Calculated bulk modulus and mean nearest-neighbour distance of crystals that contain germanium

The table below lists the bulk modulus and mean nearest-neighbour distance of 9 crystals that contain germanium, all calculated with GFN1-xTB in tblite.

| crystal | bulk modulus (GPa) | mean nearest-neighbour distance (Å) |
|---|---|---|
| SiGe3Sn2 (Cm) | 67 | 2.4935 |
| Si5Ge4Sn3 (P31m) | 68 | 2.4798 |
| Si2Ge3Sn (Cc) | 75 | 2.4694 |
| Si2GeSn (Fmm2) | 72 | 2.4584 |
| Si5Ge3Sn2 (Cm) | 78 | 2.4543 |
| SiGe (Cm) | 77 | 2.4449 |
| Si6Ge5Sn (Cm) | 76 | 2.4421 |
| TaSi3Ge4 (Amm2) | 77 | 2.4374 |
| Si4Ge3SnC2 (Cm) | 107 | 2.1035 |

A higher bulk modulus and a smaller mean nearest-neighbour distance tend to go together in these crystals, even if not every crystal fits the pattern. Not every pair follows this pattern. Compare Si5Ge3Sn2 and Si6Ge5Sn: Si5Ge3Sn2 has the higher bulk modulus, 78 GPa to 76 GPa, and still its mean nearest-neighbour distance, 2.4543 Å, is larger than the 2.4421 Å of Si6Ge5Sn. Of all the crystals in the table, Si4Ge3SnC2 has the highest bulk modulus, at 107 GPa, and SiGe3Sn2 the lowest bulk modulus, at 67 GPa.